Volume per atom and maximum atomic spin moment of crystals of space group Im-3

Below are PBE+U values of volume per atom and maximum atomic spin moment for 9 crystals of space group Im-3, obtained with VASP. The column of mean atomic mass follows directly from each formula.

| crystal | volume per atom (Å³) | max. spin moment of an atom (μB) | mean atomic mass (u) |
|---|---|---|---|
| CaCr4Ni3O12 | 10.05 | 2.74 | 31 |
| NaMn3Fe4O12 | 10.44 | 4.16 | 30 |
| SrMn3Ge4O12 | 10.53 | 4.63 | 37 |
| LaMn4Co3O12 | 10.53 | 3.76 | 36 |
| LaCo3Rh4O12 | 10.64 | 2.10 | 46 |
| SrCo3Ir4O12 | 11.00 | 2.52 | 61 |
| CaNi3Sn4O12 | 11.82 | 1.79 | 44 |
| EuOs4Bi12 | 28.06 | 6.76 | 201 |
| Eu12Rh6Pb | 30.65 | 6.78 | 139 |

Eu12Rh6Pb has the largest volume per atom (30.65 Å³), CaCr4Ni3O12 the smallest (10.05 Å³). Crystals with a higher mean atomic mass mostly have a larger volume per atom as well. The trend does not hold for CaCr4Ni3O12 and NaMn3Fe4O12: with a higher mean atomic mass (31 u against 30 u), CaCr4Ni3O12 has a smaller volume per atom (10.05 Å³ against 10.44 Å³).